Results for films with (11-20) faces: electron affinity, ionisation energy and band gap

We ran PBE+rVV10L calculations in VASP 6.6.1 for 8 films with (11-20) faces. The table gives the resulting electron affinity, ionisation energy and band gap for each of them. The atomic positions and cell shapes were relaxed with PBE first.

```
crystal          crystal structure             film  electron affinity (eV)  ionisation energy (eV)  band gap (eV)
AlP(11-20)                wurtzite           11.7 Å                    3.94                   5.784           1.84
AlBSbAs(11-20)                 R3m            3.9 Å                    4.03                   5.298           1.27
GaAgSbCl(11-20)                R3m            8.7 Å                    3.76                   5.227           1.46
HgCdTe2(11-20)                P3m1           11.7 Å                    4.35                   5.193           0.85
SiGe(11-20)                   P3m1  7.9 Å, H-capped                    3.42                   4.630           1.21
AlInBiSb(11-20)                R3m            9.2 Å                    3.89                   4.508           0.62
Pb4SeS3(11-20)                R-3m           10.7 Å                    4.29                   4.497           0.21
Ge2Sn3C(11-20)                P3m1            4.1 Å                    4.08                   4.495           0.42
```

Looking at the band gap column, the values range from 0.21 eV for Pb4SeS3(11-20) up to 1.84 eV for AlP(11-20). Crystals with a higher ionisation energy mostly have a larger band gap as well. AlBSbAs(11-20) and GaAgSbCl(11-20) go against this tendency. With an ionisation energy of 5.298 eV, AlBSbAs(11-20) is above GaAgSbCl(11-20) (5.227 eV), while the band gap of AlBSbAs(11-20), 1.27 eV, is smaller than that of GaAgSbCl(11-20), 1.46 eV.